# Table of maximum zone-centre phonon frequency without LO shift and Young's modulus for crystals of space group Cm that contain silicon

None of the numbers below were measured. The maximum zone-centre phonon frequency without LO shift and Young's modulus of these 11 crystals of space group Cm that contain silicon were calculated with SevenNet-l3i5 in SevenNet.

<table>
<tr><th>crystal</th><th>max. phonon at Γ, no LO shift (cm⁻¹)</th><th>Young's modulus (GPa)</th></tr>
<tr><td>Si5Ge6Pb</td><td>351.7</td><td>79.5</td></tr>
<tr><td>HfSi5Ge6</td><td>396.6</td><td>66.5</td></tr>
<tr><td>ZrHf3Si8</td><td>403.2</td><td>179.2</td></tr>
<tr><td>ZrTa3Si8</td><td>418.6</td><td>157.9</td></tr>
<tr><td>Si3GeC2</td><td>701.5</td><td>139.2</td></tr>
<tr><td>Mg2SiSnO6</td><td>919.9</td><td>110.0</td></tr>
<tr><td>La2SiGeO7</td><td>931.5</td><td>91.0</td></tr>
<tr><td>Y2SiGeO7</td><td>980.6</td><td>134.7</td></tr>
<tr><td>HfIn2SiO7</td><td>992.5</td><td>106.8</td></tr>
<tr><td>Sc2HfSiO7</td><td>1005.4</td><td>117.5</td></tr>
<tr><td>Sc2SiGeO7</td><td>1037.7</td><td>157.5</td></tr>
</table>

Whatever the maximum zone-centre phonon frequency without LO shift, the Young's modulus seems to go its own way in this table. HfSi5Ge6 and ZrHf3Si8 have nearly the same maximum zone-centre phonon frequency without LO shift, 396.6 cm⁻¹ and 403.2 cm⁻¹, but clearly different Young's moduli: 66.5 GPa against 179.2 GPa. Of all the crystals here, ZrHf3Si8 has the highest Young's modulus (179.2 GPa) and HfSi5Ge6 the lowest (66.5 GPa).